For 9 point defects in crystals that contain rhodium, the outward shift of the neighbours and maximum shift of a host atom were calculated with PET-OMAD-S in UPET. The results are given below.

| crystal | crystal structure | defect | mean outward shift of neighbours (Å) | max. shift of a host atom (Å) |
|---|---|---|---|---|
| CuRh2S4 | spinel | S vacancy, cell of 27 atoms | 0.128 | 0.53 |
| LaRhGe3 | Fmm2 | Ge vacancy (4-fold site), +1.2% biaxial strain in the (110) plane, cell of 24 atoms | 0.065 | 0.14 |
| HfRh3 | Cu3Au type | Hf-on-Rh antisite, cell of 32 atoms | 0.043 | 0.18 |
| CuRh2N2Cl2 | R3m | Rh-on-Cu antisite (3-fold site), cell of 28 atoms | 0.017 | 0.17 |
| LiHf2InRh4 | R-3m | Hf-on-Li antisite, cell of 32 atoms | -0.012 | 0.08 |
| LiRh2Si2 | P4/mbm | Rh vacancy, cell of 29 atoms | -0.019 | 0.07 |
| Al5Rh | Amm2 | Rh-on-Al antisite (site 3 of 5), cell of 36 atoms | -0.020 | 0.23 |
| CaRh2B2 | Fddd | B vacancy, cell of 29 atoms | -0.035 | 0.07 |
| ScRh3B | Pm-3m | Rh-on-Sc antisite, cell of 40 atoms | -0.068 | 0.07 |

Of the crystals in the table, the S vacancy in CuRh2S4 has the largest outward shift of the neighbours, at 0.128 Å, and the Rh-on-Sc antisite in ScRh3B has the smallest outward shift of the neighbours, at -0.068 Å. Crystals with a larger outward shift of the neighbours tend to have a larger maximum shift of a host atom as well, though not without exception. One exception is the Ge vacancy in LaRhGe3 compared with the Rh-on-Al antisite in Al5Rh. Its outward shift of the neighbours of 0.065 Å exceeds the -0.020 Å of the Rh-on-Al antisite in Al5Rh, while its maximum shift of a host atom of 0.14 Å is smaller than the 0.23 Å of the Rh-on-Al antisite in Al5Rh.